The table below lists the density and volume per atom of 16 crystals that contain gallium, calculated with PBEsol in SIESTA. The formula alone determines the mean atomic mass, so that column is not a result of the calculations.

```
crystal               density (g/cm³)  volume per atom (Å³)  mean atomic mass (u)
GaN (WC type)                   6.816                  10.2                    42
GaCuSiSnO6 (R3)                 6.058                  10.3                    38
Ga2In3N5 (C2/m)                 7.950                  11.6                    55
AlGaIn2N4 (Pm)                  6.021                  13.2                    48
AlGaAsN (Cm)                    4.664                  16.5                    46
GaIn3AsN3 (Pm)                  6.385                  17.3                    66
Ga2Pt (antifluorite)           10.569                  17.5                   112
GaInAsN (Pm)                    5.935                  19.1                    68
Ga3B2As5 (R3m)                  5.225                  19.2                    61
Ga4As3N (P-43m)                 5.425                  19.8                    65
GaGe2Sn (Pmm2)                  6.605                  21.0                    83
Ga2InP3 (P3m1)                  4.321                  22.2                    58
GaAgSeS (I2_12_12_1)            5.212                  23.0                    72
Ga2SbAs2P (Cm)                  4.975                  24.6                    74
Ga2In2As3P (Pmm2)               5.191                  25.0                    78
GaAuHg2Te4 (I-4)                7.686                  31.8                   147
```

Among these crystals, GaN has the smallest volume per atom (10.2 Å³) and GaAuHg2Te4 the largest (31.8 Å³). In most cases a crystal with a higher mean atomic mass than another also has a larger volume per atom. One pair that goes against it is Ga2Pt (mean atomic mass 112 u, volume per atom 17.5 Å³) and Ga2InP3 (mean atomic mass 58 u, volume per atom 22.2 Å³). Ga2Pt has the higher mean atomic mass, yet its volume per atom is smaller. Take the 7 crystals that contain nitrogen. Their mean volume per atom is 15.4 Å³, against 21.6 Å³ for the others. Calculations like these do not tell us whether all of these crystals can be made. Some of them exist only on paper.